Sheets that contain sulfur: band gap and electron affinity

I calculated the band gap and electron affinity for 9 sheets that contain sulfur with PBE, using VASP, and put the results in the table below. The structures themselves come from an earlier relaxation with PBE+D3(BJ), not with the method used here.

```json
[
  {"crystal": "MoS2", "form": "single layer", "band gap (eV)": 1.8, "electron affinity (eV)": 4.100},
  {"crystal": "Ga3Se2S", "form": "2 layers", "band gap (eV)": 1.6, "electron affinity (eV)": 3.964},
  {"crystal": "NbS2Cl2", "form": "2 layers", "band gap (eV)": 1.5, "electron affinity (eV)": 4.018},
  {"crystal": "Al2Cu2Bi2S3Cl8", "form": "2 layers", "band gap (eV)": 1.3, "electron affinity (eV)": 4.914},
  {"crystal": "In2SeS", "form": "2 layers", "band gap (eV)": 1.3, "electron affinity (eV)": 4.489},
  {"crystal": "WMoS4", "form": "3 layers", "band gap (eV)": 1.0, "electron affinity (eV)": 4.175},
  {"crystal": "ZrS2", "form": "2 layers", "band gap (eV)": 1.0, "electron affinity (eV)": 5.361},
  {"crystal": "Sn3Se2S4", "form": "2 layers", "band gap (eV)": 0.9, "electron affinity (eV)": 5.216},
  {"crystal": "ZrSeS", "form": "4 layers", "band gap (eV)": 0.1, "electron affinity (eV)": 5.788}
]
```

At the top end for band gap is MoS2 with 1.8 eV. At the bottom is ZrSeS with 0.1 eV. The electron affinity and the band gap tend to move in opposite directions here. Where the electron affinity is larger, the band gap is usually smaller. One exception is Al2Cu2Bi2S3Cl8 compared with WMoS4: the electron affinity of Al2Cu2Bi2S3Cl8 is larger (4.914 eV against 4.175 eV), but its band gap is larger, at 1.3 eV against 1.0 eV.